The table lists 14 crystals that contain zirconium with their density and volume per atom, calculated with PBEsol in Quantum ESPRESSO 7.5. Only the mean atomic mass is taken from the formula. The other values are calculated.

```
crystal      structure  mean atomic mass (u)  density (g/cm³)  volume per atom (Å³)
ZrHf4CN4          Imm2                  87.3           12.459                 11.64
Zr3Hf5N8          P2/m                  79.9           11.507                 11.53
ZrWGe             Ima2                 115.9           11.334                 16.98
Zr4Ta4SiCN4       C222                  84.6           10.245                 13.72
Zr3Nb3Hg2          R32                 119.2           10.194                 19.42
ZrWTe8            P422                 129.6            7.439                 28.92
Zr2Pb3Te7       I4/mmm                 141.4            7.205                 32.60
BaSrZrHfO6        P4mm                  59.1            6.885                 14.24
Zr3HfAl2C2        P3m1                  66.3            6.543                 16.82
BaZrTiSnO6       F-43m                  49.1            6.163                 13.23
SrZrO3            Imma                  45.4            5.497                 13.71
Zr3TiO8           Immm                  37.5            5.150                 12.08
ZrZnH6            R-3m                  20.3            5.075                  6.65
ZrTi3O8           Pmmm                  30.2            4.582                 10.96
```

The volume per atom and the mean atomic mass tend to rise together: a larger volume per atom usually means a higher mean atomic mass. The tendency does not hold for BaSrZrHfO6 and ZrHf4CN4. Although BaSrZrHfO6 has the larger volume per atom, 14.24 Å³ compared with 11.64 Å³, its mean atomic mass of 59.1 u is lower than the 87.3 u of ZrHf4CN4.